For 6 crystals of space group R-3m that contain tin I calculated band gaps with PBE. The runs were done in GPAW, and the results are in the table. The input structures are LDA-relaxed. The average atomic mass column is taken from the chemical formula, not computed.

```
crystal   band gap (eV)  mean atomic mass (u)
K2Sn2O3           0.866                    52
SiSn3S8           0.782                    53
RbKSn2O3          0.909                    59
Rb2Sn2O3          0.845                    65
CoNiSn4           0.000                    99
SnPbTe2           0.203                   145
```

There is an inverse tendency between mean atomic mass and band gap. Where the mean atomic mass is higher, the band gap is mostly smaller. The tendency breaks for RbKSn2O3 and K2Sn2O3. Although the mean atomic mass of RbKSn2O3 (59 u) is higher than that of K2Sn2O3 (52 u), the band gap of RbKSn2O3 (0.909 eV) is larger than that of K2Sn2O3 (0.866 eV). Mean band gap: 0.873 eV for the 3 crystals that contain oxygen, 0.328 eV for the remaining ones.